## Electron affinity, band gap and ionisation energy of films that contain tin

We calculated the electron affinity, band gap and ionisation energy of 11 films that contain tin with r2SCAN, using the unnamed code. The results are summarized in the table. All geometries had been relaxed with PBE prior to the calculations reported here.

| crystal | crystal structure | film | electron affinity (eV) | band gap (eV) | ionisation energy (eV) |
|---|---|---|---|---|---|
| Sn4PbTe2S3(11-20) | R3m | 6.5 Å | 3.9 | 0.594 | 4.479 |
| Ge2Sn2C(010) | Cm | 5.9 Å | 4.0 | 0.476 | 4.506 |
| SnO2(0001) | P3_221 | 8.5 Å | 5.7 | 2.238 | 7.905 |
| Cs2SnI6(111) | Fm-3m | 13.9 Å | 5.3 | 0.738 | 6.005 |
| ZnSnO3(001) | C2/m | 7.6 Å | 5.9 | 2.117 | 8.028 |
| Si4Ge2SnC3(11-20) | R3m | 3.5 Å | 4.1 | 0.746 | 4.818 |
| Ge3Sn(11-20) | R3m | 10.6 Å, H-capped | 3.9 | 0.645 | 4.570 |
| Si2GeSn(11-20) | P3m1 | 8.2 Å, H-capped | 3.3 | 1.531 | 4.814 |
| CdSnTe3(11-20) | R3m | 4.4 Å | 3.9 | 1.317 | 5.258 |
| GeSn(11-20) | R-3m | 8.8 Å, H-capped | 4.2 | 0.462 | 4.653 |
| HgSnCO(11-20) | R3m | 3.6 Å | 4.4 | 0.980 | 5.404 |

In most cases, a crystal whose band gap is larger also has a higher ionisation energy. The trend does not hold for Si2GeSn(11-20) and Cs2SnI6(111). Although Si2GeSn(11-20) has a larger band gap (1.531 eV versus 0.738 eV), its ionisation energy is lower, at 4.814 eV compared with 6.005 eV. At 2.238 eV, the band gap of SnO2(0001) is the largest in the set. At the other end is GeSn(11-20), with 0.462 eV.